**Films with (0001) faces: density of states near the Fermi level and surface energy**

The table lists 14 films with (0001) faces with their density of states near the Fermi level and surface energy. All values were calculated with PBEsol in the unnamed plane-wave code.

```
crystal         crystal structure    film  DOS within 0.2 eV of the Fermi level (states/eV per atom)  surface energy (J/m²)
Co(0001)                      hcp  13.9 Å                                                       0.86                  2.539
Co3Si(0001)              P6_3/mmc   5.9 Å                                                       1.82                  2.539
Ni(0001)                     R-3m  12.0 Å                                                       1.83                  2.261
TaGe2(0001)                P6_222   9.0 Å                                                       0.80                  2.042
Ti2O3(0001)                  R-3c   6.9 Å                                                       1.21                  1.841
InNi3(0001)              P6_3/mmc   4.2 Å                                                       1.33                  1.673
Al4CoIr2(0001)               R-3m  13.3 Å                                                       0.51                  1.634
Ga3Pt2(0001)                P-3m1  21.0 Å                                                       0.22                  1.237
Cu3Sn(0001)              P6_3/mmc   4.2 Å                                                       0.48                  1.159
BaMo3Se3(0001)             P6_3/m  11.2 Å                                                       0.63                  0.990
Ag(0001)                 P6_3/mmc  16.5 Å                                                       0.29                  0.990
Pt2Sn3(0001)             P6_3/mmc  19.5 Å                                                       0.40                  0.888
InAuSn(0001)                 R-3m   7.6 Å                                                       0.55                  0.524
InCu3O2(0001)                R-3m  16.2 Å                                                       0.05                  0.158
```

Of all the crystals here, Ni(0001) has the highest density of states near the Fermi level: 1.83 states/eV per atom. At the other end sits InCu3O2(0001), with 0.05 states/eV per atom. Crystals with a higher surface energy tend to have a higher density of states near the Fermi level as well. The rule is not strict. Compare Ga3Pt2(0001) and InAuSn(0001). Ga3Pt2(0001) has the higher surface energy, 1.237 J/m² against 0.524 J/m². But its density of states near the Fermi level, 0.22 states/eV per atom, is lower than the 0.55 states/eV per atom of InAuSn(0001).